This table holds calculated density and minimum direct gap for 13 crystals that contain titanium. The calculations used PBE and were run in Quantum ESPRESSO. With PBE, volumes usually come out slightly larger than measured ones, which makes the densities slightly too low.

\begin{tabular}{lrrr}
\hline
crystal & structure & density (g/cm³) & minimum direct gap (eV) \\
\hline
Sr2ZrTiO6 & Amm2 & 4.99 & 3.276 \\
Ba2ZrTiO6 & Amm2 & 5.87 & 3.141 \\
CaTiO3 & Amm2 & 3.76 & 3.050 \\
ZrTiPb2O6 & Cm & 7.60 & 2.871 \\
Y2Ti2O7 & Fd-3m & 4.88 & 2.830 \\
Ba2HfTiO6 & Pmm2 & 7.06 & 2.822 \\
PbTiO3 & R3m & 7.82 & 2.552 \\
BaTi2SnO6 & I4mm & 5.04 & 2.424 \\
ZrTi3O8 & C222 & 4.05 & 2.256 \\
TiCO4 & I4\_1/amd & 3.98 & 2.176 \\
HfTiO4 & P2\_1/c & 6.85 & 2.168 \\
SrTi2PbO6 & I4mm & 6.15 & 2.164 \\
Ba2TiO4 & I4/mmm & 5.84 & 1.987 \\
\hline
\end{tabular}

Of the crystals in the table, PbTiO3 has the highest density, at 7.82 g/cm³, and CaTiO3 has the lowest density, at 3.76 g/cm³. Across the table, the density and the minimum direct gap vary without a clear pattern between them. I split the table into the 3 crystals that contain lead and the others. The mean density is 7.19 g/cm³ in the first group and 5.23 g/cm³ in the second. A pair with almost equal density is Sr2ZrTiO6 and BaTi2SnO6, at 4.99 g/cm³ and 5.04 g/cm³. Their minimum direct gap differs clearly, at 3.276 eV and 2.424 eV.